**Single layers: mean nearest-neighbour distance and in-plane Young's modulus**

The data set covers 10 single layers. For each crystal it gives mean nearest-neighbour distance and in-plane Young's modulus, calculated with PET-MAD-S 1.6+D3(BJ) using UPET.

\begin{tabular}{lrr}
\hline
crystal & mean nearest-neighbour distance (Å) & in-plane Young's modulus (N/m) \\
\hline
BN & 1.44 & 247.33 \\
BP & 1.84 & 142.82 \\
BAs & 1.94 & 120.90 \\
WO2 & 2.04 & 232.55 \\
BSb & 2.14 & 92.98 \\
ZnGa2Se4 & 2.40 & 96.06 \\
Si3SnSe4S4 & 2.41 & 79.70 \\
Sb2Se2O & 2.50 & 164.29 \\
LaClO & 2.63 & 91.23 \\
PtSnTe4 & 2.74 & 45.46 \\
\hline
\end{tabular}

A higher in-plane Young's modulus tends to go with a smaller mean nearest-neighbour distance. Sb2Se2O and BSb are one exception to this. The in-plane Young's modulus of Sb2Se2O is higher (164.29 N/m against 92.98 N/m). Its mean nearest-neighbour distance is larger (2.50 Å against 2.14 Å). WO2 and BP are a further exception. WO2 has the higher in-plane Young's modulus, at 232.55 N/m against 142.82 N/m. Its mean nearest-neighbour distance is still larger, at 2.04 Å against 1.84 Å. The mean nearest-neighbour distance ranges from 1.44 Å for BN to 2.74 Å for PtSnTe4.